# Results for sheets that contain molybdenum: ionisation energy and minimum direct gap

The following table holds results for 6 sheets that contain molybdenum, namely their ionisation energy and minimum direct gap. These were computed with HSE06@PBE in GPAW. Before these calculations, the structures had been relaxed with a different method, rVV10.

```
crystal          form  ionisation energy (eV)  minimum direct gap (eV)
MoTe2        3 layers                     4.9                    1.457
WMoTe4   single layer                     4.9                    1.497
WMoSe4       2 layers                     5.3                    1.743
MoSe2        3 layers                     5.2                    1.909
MoS2         2 layers                     5.7                    2.201
W2MoS6   single layer                     6.0                    2.290
```

Across most of the table, the crystals with a higher ionisation energy are also the ones with a larger minimum direct gap. This does not hold for WMoSe4 and MoSe2. Although WMoSe4 has the higher ionisation energy of the two (5.3 eV against 5.2 eV), its minimum direct gap is smaller, at 1.743 eV against 1.909 eV.